## Calculated minimum direct gaps for crystals that contain tellurium

We calculated minimum direct gaps for 12 crystals that contain tellurium with HSE06@PBE in GPAW 26.7.0, and the results are collected in the table below. Before these calculations, the structures were relaxed with a different method, PBEsol. The average atomic mass needs no calculation of this kind, since the formula fixes it.

| crystal | structure | mean atomic mass (u) | minimum direct gap (eV) |
|---|---|---|---|
| AuPTe2O8 | P2 | 50.9 | 1.22 |
| W2TeO9 | Cmmm | 53.3 | 3.13 |
| HfTeO4 | Cmmm | 61.7 | 2.78 |
| Mg4Te3Se | P-4m2 | 69.9 | 2.99 |
| MgZn2Te2Se | Imm2 | 81.5 | 2.08 |
| MgZn2Te3 | P6_3mc | 89.6 | 2.26 |
| SrZnTeSe | R3m | 89.9 | 1.99 |
| ZnCdTeSe | P3m1 | 96.1 | 1.57 |
| ZnGa2Te4 | I-4 | 102.2 | 1.86 |
| Zn2HgTe2Se | I-4m2 | 110.9 | 1.07 |
| Cd4Te3Se | P-4m2 | 113.9 | 1.35 |
| ZnHgTeSe | P2 | 118.1 | 0.76 |

W2TeO9 comes out on top for minimum direct gap with 3.13 eV, while ZnHgTeSe sits at the bottom with 0.76 eV. In most cases a larger minimum direct gap goes along with a lower mean atomic mass. Compare MgZn2Te3 with AuPTe2O8: MgZn2Te3 has the larger minimum direct gap, 2.26 eV against 1.22 eV, and still its mean atomic mass is higher, 89.6 u against 50.9 u. The 3 crystals that contain magnesium have a mean minimum direct gap of 2.44 eV, against 1.75 eV for the rest.

Keep in mind that these calculations cannot show whether all of these crystals can be made. Some of them exist only on paper.